Elastic constant C44, formation energy, elastic constant C11 and transverse speed of sound of crystals of two elements

We calculate the elastic constant C44, formation energy, elastic constant C11 and transverse speed of sound of 10 crystals of two elements with MACE-MPA-0, using MACE 0.3.16, and collect the results in the table below.

```
crystal,structure,C44 (GPa),formation energy (eV/atom),C11 (GPa),transverse speed of sound (km/s)
WSi2,I4/mmm,185.9,-0.37,536.09,4.53
CoNi2,CdI2 type,90.6,0.00,371.10,3.39
TiMo2,CdI2 type,99.2,-0.14,304.04,2.96
Ti2Zn,P6_3/mmc,52.9,-0.12,197.92,3.24
PtRh2,R32,56.3,0.05,408.68,2.35
Ga2Ge,I4/mcm,8.3,0.10,60.96,1.06
AlCo,CsCl type,139.4,-0.61,307.05,4.34
ZrOs,CsCl type,98.2,-0.52,382.17,2.80
TaIr3,Cu3Au type,251.8,-0.68,637.47,3.27
LiAu8,I4/mmm,31.0,-0.16,154.30,1.16
```

With 0.10 eV/atom, Ga2Ge tops the table in formation energy, and TaIr3 comes last with -0.68 eV/atom. The elastic constant C44 mostly decreases as the formation energy increases: a higher formation energy usually comes with a lower elastic constant C44. CoNi2 departs from this trend: its formation energy is higher than that of LiAu8 (0.00 eV/atom against -0.16 eV/atom), yet its elastic constant C44 is higher (90.6 GPa against 31.0 GPa).